**Maximum atomic spin moment and volume per atom of crystals of space group I-4m2 that contain platinum**

Here we look at 7 crystals of space group I-4m2 that contain platinum. Their maximum atomic spin moment and volume per atom were calculated in VASP with PBE, and the table below shows the results. Keep in mind that these calculations say nothing about whether every crystal here can be made, and some are known only on paper.

```
crystal,max. spin moment of an atom (μB),volume per atom (Å³)
SmGa3Pt,5.4,19.7
MnPtSb,4.0,20.3
MnFePt2,3.6,14.5
FeCoPt2,3.0,13.7
LaFePtSn2,2.5,22.9
LaGa2FePt,2.5,19.2
LaFePtGe2,2.2,19.1
```

The volume per atom is largest for LaFePtSn2, at 22.9 Å³, and smallest for FeCoPt2, at 13.7 Å³. Knowing the maximum atomic spin moment of a crystal here tells you little about its volume per atom, since the two show no clear connection. A mean volume per atom of 20.4 Å³ is found for the 3 crystals that contain lanthanum, against 17.1 Å³ for all the others.